Below are calculated values of the mean nearest-neighbour distance, formation energy, bulk modulus and maximum zone-centre phonon frequency without LO shift for 14 crystals of space group C2/m. The method throughout was MACE-MPA-0, run in MACE.

| crystal | mean nearest-neighbour distance (Å) | formation energy (eV/atom) | bulk modulus (GPa) | max. phonon at Γ, no LO shift (cm⁻¹) |
|---|---|---|---|---|
| Pd2Pt3 | 2.787 | -0.03 | 212 | 186 |
| WMoSi4 | 2.611 | -0.43 | 278 | 400 |
| Ni8Pd3Pt | 2.572 | 0.02 | 195 | 251 |
| CsNdNi4As4 | 2.529 | -0.45 | 56 | 234 |
| Bi4SbBrO4 | 2.511 | -1.01 | 67 | 434 |
| TaNbC2 | 2.233 | -0.60 | 359 | 680 |
| Ba2RuPbO6 | 2.229 | -1.77 | 96 | 509 |
| Ta5WN6 | 2.206 | -0.87 | 400 | 484 |
| Ta2Nb2CN3 | 2.194 | -0.93 | 323 | 655 |
| LaNbPb2O6 | 2.165 | -2.37 | 97 | 696 |
| TiTa2Nb2N5 | 2.148 | -1.14 | 279 | 559 |
| Sr3Pt2O7 | 2.147 | -1.78 | 122 | 598 |
| W6C5 | 2.072 | 0.11 | 185 | 641 |
| MnAl2B6 | 1.901 | -0.13 | 246 | 800 |

The maximum zone-centre phonon frequency without LO shift is highest for MnAl2B6 (800 cm⁻¹) and lowest for Pd2Pt3 (186 cm⁻¹). By and large, the maximum zone-centre phonon frequency without LO shift falls as the mean nearest-neighbour distance rises. Crystals whose mean nearest-neighbour distance is larger tend to have a maximum zone-centre phonon frequency without LO shift that is lower.

TaNbC2 goes against this: its mean nearest-neighbour distance is larger than that of TiTa2Nb2N5 (2.233 Å against 2.148 Å), yet its maximum zone-centre phonon frequency without LO shift is higher (680 cm⁻¹ against 559 cm⁻¹). Averaged over the 3 crystals that contain platinum, the maximum zone-centre phonon frequency without LO shift is 345 cm⁻¹. For the remainder the average is 554 cm⁻¹.